This table collects calculated band gap and formation energy for 17 crystals that contain beryllium, obtained with PBE as implemented in Quantum ESPRESSO. The mean atomic mass is not a result of the calculations but follows directly from the formula.

```
crystal      structure  band gap (eV)  mean atomic mass (u)  formation energy (eV/atom)
BeAl2O4           Pnma          6.126                    18                      −2.928
MgBe4Cu          F-43m          0.000                    21                      −0.024
TiBeB            P-6m2          0.000                    23                      −0.546
Be3CdO4           Amm2          2.286                    25                      −2.055
ZnBeO2              Cm          2.679                    27                      −2.032
K4BeAsP            R3m          1.006                    39                      −0.406
Sc2BeP2Se        P-6m2          0.527                    40                      −0.914
LiBeSb        P6_3/mmc          0.961                    46                      −0.182
Be3InAs2P        P-6m2          0.000                    46                      −0.030
Be4CdSe4S         Imm2          2.726                    50                      −0.757
Be3BiN            Pmmm          0.000                    50                       0.080
La2BeSnO6          R-3          3.741                    50                      −2.593
Be3BiP            Pmm2          0.000                    53                       0.203
LiBeBi          P4/nmm          0.354                    75                      −0.039
Zn4BeTe5         I-4m2          1.439                    91                      −0.423
SrTiBePb2       P4/nmm          0.000                   112                      −0.004
BeCd2Hg2Te5        R3m          0.000                   127                      −0.247
```

The 4 crystals that contain oxygen have a mean band gap of 3.708 eV, while the others average 0.539 eV. Across the table, formation energy and band gap tend to move in opposite directions: where the formation energy is higher, the band gap is mostly smaller. One case against the tendency: LiBeSb, with a higher formation energy than TiBeB (−0.182 eV/atom against −0.546 eV/atom), has a band gap of 0.961 eV, which is larger than the 0.000 eV of TiBeB. Likewise, the pair of Zn4BeTe5 and Sc2BeP2Se does not follow the pattern, since Zn4BeTe5 has the higher formation energy (−0.423 eV/atom against −0.914 eV/atom) while its band gap (1.439 eV) is larger than that of Sc2BeP2Se (0.527 eV).